Crystals of space group Pm-3m: Debye temperature, density and Young's modulus

The table lists the Debye temperature, density and Young's modulus of 14 crystals of space group Pm-3m, calculated with PET-MAD-S 1.6 in UPET.

| crystal | elastic Debye temperature (K) | density (g/cm³) | Young's modulus (GPa) |
|---|---|---|---|
| Na3SI | 234.99 | 2.56 | 30.72 |
| Na4Br3F | 248.41 | 3.08 | 35.96 |
| Li4BrCl3 | 370.42 | 2.51 | 53.15 |
| CaSn3Te4 | 202.91 | 5.80 | 56.11 |
| Sn3PbSe4 | 212.29 | 6.52 | 63.22 |
| Ca3SnTe4 | 242.25 | 4.80 | 65.05 |
| Th3ScAs4 | 288.74 | 8.34 | 139.13 |
| V4N3O | 546.90 | 6.22 | 193.38 |
| TaMo3C4 | 459.90 | 10.14 | 250.21 |
| LuY3N4 | 567.22 | 7.17 | 298.17 |
| Ta3MoC4 | 494.59 | 13.07 | 365.18 |
| Sc3ZrN4 | 848.42 | 5.10 | 409.16 |
| Ti4BN3 | 897.34 | 5.09 | 426.39 |
| Sc3HfN4 | 754.71 | 6.77 | 427.02 |

The data show a general trend of Young's modulus rising with Debye temperature. Na4Br3F deviates from this trend: its Debye temperature (248.41 K) exceeds that of Sn3PbSe4 (212.29 K), yet its Young's modulus (35.96 GPa) is lower than that of Sn3PbSe4 (63.22 GPa). A further deviation occurs for Li4BrCl3 and Ca3SnTe4. With Debye temperature values of 370.42 K and 242.25 K, Li4BrCl3 has the higher Debye temperature, yet its Young's modulus (53.15 GPa) is lower than that of Ca3SnTe4 (65.05 GPa). Among the listed crystals, Young's modulus is highest for Sc3HfN4 (427.02 GPa) and lowest for Na3SI (30.72 GPa).